## Mean nearest-neighbour distance and density across a set of crystals of space group Pc

For 11 crystals of space group Pc, the mean nearest-neighbour distance and density were calculated with PET-MAD-S 1.6 using UPET, and the results are collected in the following table. The mean atomic mass given in the table is not a calculated result but follows directly from the chemical formula.

```
crystal       mean atomic mass (u)  mean nearest-neighbour distance (Å)  density (g/cm³)
TaNbN2                       75.47                               2.2063           11.558
HfZn2SnN4                    60.50                               2.0463            7.495
Nb2AsP                       72.93                               2.5642            7.226
HfWS4                        81.76                               2.4435            7.193
WSnO5                        54.65                               1.8688            6.695
AlGaIn2As2N2                 63.03                               2.1131            5.543
ZrTiO4                       33.85                               1.9106            5.124
ZnPdP4                       49.28                               2.2508            4.806
AlGaAsN                      46.41                               2.0210            4.427
MgZnO2                       30.42                               1.9642            4.283
SnSiO4                       35.13                               1.6757            3.376
```

On the whole, the mean nearest-neighbour distance follows the mean atomic mass, with crystals of higher mean atomic mass mostly showing a larger mean nearest-neighbour distance. The trend does not hold for every pair. For HfZn2SnN4 the mean atomic mass is 60.50 u, higher than the 49.28 u of ZnPdP4, but the mean nearest-neighbour distance of HfZn2SnN4 is 2.0463 Å, which is smaller than the 2.2508 Å found for ZnPdP4.